## Crystals that contain aluminium compared by elastic constant C11 and density

This table summarises the elastic constant C11 and density of 17 crystals that contain aluminium. The values are not measured but were calculated with MACE-MPA-0 in MACE.

```
crystal     structure  C11 (GPa)  density (g/cm³)
NbCrAlC        P6_3mc     299.25              5.9
AlGaIn2O4       P-6m2     243.46              6.2
Ti5Al6Rh       P4/mmm     230.67              4.4
AlIn3SbN3         R3m     139.37              6.1
ScAlIn2O6       P-6m2     248.20              5.4
Sc2AlInS6          R3     126.88              3.4
ScAlO3           R-3c     177.91              4.1
Al2NiAg           R3m     137.87              6.1
AlNi6Sn2        P-62m     224.95              8.4
AlInFe2Co4       R-3m     337.23              8.1
Al6C3O2          R-3m     236.18              2.9
Al3SbAsP         P3m1     118.81              3.5
TiAlNiCu        F-43m     187.77              6.2
Al2SbAs         P-4m2     102.10              3.9
BaAl2SnO6      P4/mmm     193.69              5.9
MnAl2B6          R-3m     471.59              3.9
Ti3V3Al2C4       P3m1     376.09              4.7
```

Of the crystals listed, AlNi6Sn2 has the highest density, at 8.4 g/cm³, and Al6C3O2 the lowest density, at 2.9 g/cm³. In these data, knowledge of the density gives little indication of the elastic constant C11.